This brief records the lattice thermal conductivity at 300 K, density and volume per atom calculated for 7 crystals with the antifluorite structure. All values came from PET-MAD-S 1.6+D3(BJ) calculations run in UPET.

```
crystal	lattice thermal conductivity at 300 K (W/(m K))	density (g/cm³)	volume per atom (Å³)
Li2O	33.6	2.1	7.734
Na2Se	5.9	2.8	25.130
Li2Te	10.9	3.5	22.060
Li2S	17.6	1.7	14.853
Na2S	9.2	1.9	22.322
K2O	4.5	2.5	20.929
Rb2S	3.5	3.0	37.963
```

Rb2S had the largest volume per atom, at 37.963 Å³, and Li2O the smallest, at 7.734 Å³. The volume per atom mostly fell as the lattice thermal conductivity at 300 K rose across the table. Na2S (lattice thermal conductivity at 300 K 9.2 W/(m K), volume per atom 22.322 Å³) and K2O (lattice thermal conductivity at 300 K 4.5 W/(m K), volume per atom 20.929 Å³) did not fit: the crystal with the higher lattice thermal conductivity at 300 K had the larger volume per atom.